Calculated band gap, lattice parameter b and lattice parameter a for crystals of space group Pmma that contain nitrogen

This table collects 6 crystals of space group Pmma that contain nitrogen. Their band gap, lattice parameter b and lattice parameter a were calculated with the unnamed plane-wave code at the r2SCAN level.

| crystal | band gap (eV) | b (Å) | a (Å) |
|---|---|---|---|
| LaHfNO2 | 1.70 | 3.978 | 5.9418 |
| ZrTaN2 | 0.00 | 3.059 | 5.5394 |
| ZrHfTiAlN | 0.00 | 3.248 | 8.8108 |
| TaMoN2 | 0.00 | 2.933 | 5.5534 |
| LaZrNO2 | 1.74 | 3.990 | 5.9929 |
| LaTiNO2 | 1.14 | 3.852 | 5.6184 |

Looking at lattice parameter b and band gap side by side, most crystals with a larger lattice parameter b also show a larger band gap. In the series LaTiNO2 1.14 eV, LaZrNO2 1.74 eV, LaHfNO2 1.70 eV, only one element changes, moving down its group, but the band gap does not move in one direction throughout.

The calculations do not tell us which of these crystals can be made, and a few of them have only been studied on paper.